Crystals that contain hafnium: calculated elastic constant C11, volume per atom and Young's modulus

The table lists the elastic constant C11, volume per atom and Young's modulus of 12 crystals that contain hafnium, as calculated with SevenNet-0 in SevenNet 0.13.0.

| crystal | C11 (GPa) | volume per atom (Å³) | Young's modulus (GPa) |
|---|---|---|---|
| HfSiGeSnO8 (I-4m2) | 335.86 | 11.506 | 218.6 |
| SrCaHf2O6 (P4/mmm) | 341.80 | 14.017 | 229.2 |
| Hf3Ge3N8 (R3) | 198.67 | 13.682 | 110.7 |
| Sr3Hf2NbO9 (P-3m1) | 248.73 | 14.038 | 188.8 |
| CsKHfH6O6 (R3) | 40.34 | 12.216 | 22.9 |
| Hf2P (P-62m) | 202.82 | 18.032 | 140.3 |
| Hf2SiGeO8 (I-4m2) | 365.71 | 11.428 | 234.3 |
| HfVB2 (P4/mmm) | 341.67 | 12.296 | 249.7 |
| HfCoSi (half-Heusler) | 264.58 | 16.046 | 152.8 |
| Hf5Cd (P-62m) | 102.47 | 22.106 | 18.4 |
| Hf6In5 (P6_3/mmc) | 123.09 | 22.819 | 70.5 |
| BaCaHf2O6 (P4/mmm) | 324.81 | 14.324 | 226.4 |

- For Hf2SiGeO8 an elastic constant C11 of 365.71 GPa was obtained, the highest in the set, and for CsKHfH6O6 one of 40.34 GPa, the lowest.
- Crystals with a higher elastic constant C11 tend to have a higher Young's modulus as well.
- Against the trend, a higher elastic constant C11 is found for HfSiGeSnO8 than for BaCaHf2O6 (335.86 GPa and 324.81 GPa), whereas the Young's modulus of HfSiGeSnO8 is lower: 218.6 GPa, compared with 226.4 GPa.